Formation energy, mean nearest-neighbour distance and density of states near the Fermi level of crystals of space group R3m

Below are the calculated formation energy, mean nearest-neighbour distance and density of states near the Fermi level of 9 crystals of space group R3m. The calculations used PBEsol as implemented in VASP 6.6.1.

```
crystal     formation energy (eV/atom)  mean nearest-neighbour distance (Å)  DOS within 0.2 eV of the Fermi level (states/eV per atom)
TiCuRu2                          0.116                               2.6321                                                        1.3
Al2CoCu                         -0.006                               2.4650                                                        0.7
InBiSbAs                         0.068                               2.9433                                                        0.6
TaGe2Sb                          0.177                               2.6349                                                        0.5
ScB4As5                         -0.032                               2.1250                                                        0.4
SrHfNi2Sb2                      -0.674                               2.5923                                                        0.2
CaSiGe                          -0.458                               2.6696                                                        0.2
WSi4C5                          -0.036                               1.8992                                                        0.2
LaLuBiSb                        -1.017                               3.0943                                                        0.2
```

In formation energy, the table spans from LaLuBiSb, at -1.017 eV/atom, up to TaGe2Sb, at 0.177 eV/atom. Crystals with a higher density of states near the Fermi level tend to have a higher formation energy as well, though not in every case. The tendency does not hold for Al2CoCu and TaGe2Sb. Although the density of states near the Fermi level of Al2CoCu is higher (0.7 states/eV per atom compared with 0.5 states/eV per atom), its formation energy of -0.006 eV/atom is lower than the 0.177 eV/atom of TaGe2Sb.